## Notes on single layers: band gap, ionisation energy and electron affinity

This table lists the band gap, ionisation energy and electron affinity of 13 single layers. All values were calculated with HSEsol in VASP. The geometry of each crystal was relaxed earlier, using r2SCAN+D3(BJ).

```
crystal	band gap (eV)	ionisation energy (eV)	electron affinity (eV)
ScHO2	5.336	6.27	0.94
CdBr2	4.471	8.09	3.62
V2O5	3.655	9.93	6.28
PbI2	3.224	6.99	3.77
As	2.292	5.94	3.65
In2TeSe	2.093	6.14	4.05
Bi2Te2S	1.394	5.92	4.53
Bi2Te2Se	1.309	5.89	4.58
Sb2S3	1.157	6.22	5.07
HfSnS4	1.107	7.24	6.14
BiSbTe2Se	1.091	5.54	4.45
Sb2Te3	1.025	5.34	4.31
BiSb5Te9	1.014	5.35	4.34
```

Compare the ionisation energy with the band gap. On the whole, a higher ionisation energy comes with a larger band gap. HfSnS4 and As break the pattern. HfSnS4 has the higher ionisation energy, at 7.24 eV against 5.94 eV. Its band gap, 1.107 eV, is smaller than the 2.292 eV of As. ScHO2 has the largest band gap in the table, at 5.336 eV. BiSb5Te9 has the smallest band gap, at 1.014 eV. Among the crystals that contain tellurium, 6 in all, the mean band gap is 1.321 eV. Among the others it is 3.035 eV. Compare ScHO2 with Sb2S3. The ionisation energy is almost equal (6.27 eV and 6.22 eV). The band gap is not: 5.336 eV for ScHO2, 1.157 eV for Sb2S3.